# The maximum atomic spin moment and band gap on the k-point mesh of crystals of four elements

For this report I calculated the maximum atomic spin moment and band gap on the k-point mesh of 11 crystals of four elements with r2SCAN, using VASP, and the results are collected in the table. All structures were taken from an earlier relaxation with PBE+U. A gap below 0.1 eV counts as zero.

| crystal | structure | max. spin moment of an atom (μB) | gap on the k-point mesh (eV) |
|---|---|---|---|
| CaVOF4 | Fdd2 | 1.04 | 1.4 |
| Na2GaNiF7 | Imma | 1.76 | 3.4 |
| Zn2CrP2O9 | C2 | 2.11 | 0.7 |
| RbNbMn3O9 | Pmn2_1 | 3.02 | 0.0 |
| Ba4In2Fe2O9 | Fmmm | 3.47 | 1.6 |
| CrMoO3F2 | P2_1/m | 3.66 | 0.5 |
| NaLiFeF4 | Imma | 3.69 | 1.0 |
| Fe4Hg3O6F6 | I-42m | 3.84 | 0.2 |
| Fe2NiBi3O9 | C2/m | 3.96 | 0.0 |
| Ba3MnRe2O9 | P6_3/mmc | 4.44 | 0.0 |
| Cs2MnTlF6 | R-3m | 4.49 | 0.0 |

At the top of the range for maximum atomic spin moment is Cs2MnTlF6 with 4.49 μB, and at the bottom is CaVOF4 with 1.04 μB. There is a rough trend in the table. The crystals with a larger maximum atomic spin moment usually have a smaller band gap on the k-point mesh. An example that breaks the pattern is NaLiFeF4 compared with RbNbMn3O9. Its maximum atomic spin moment (3.69 μB) is larger than that of RbNbMn3O9 (3.02 μB), and still its band gap on the k-point mesh (1.0 eV) is larger than the 0.0 eV of RbNbMn3O9. The 3 crystals that contain manganese have a mean maximum atomic spin moment of 3.98 μB, while the others have a mean of 2.94 μB.

These results do not show that each crystal can be made. Some of them exist only on paper.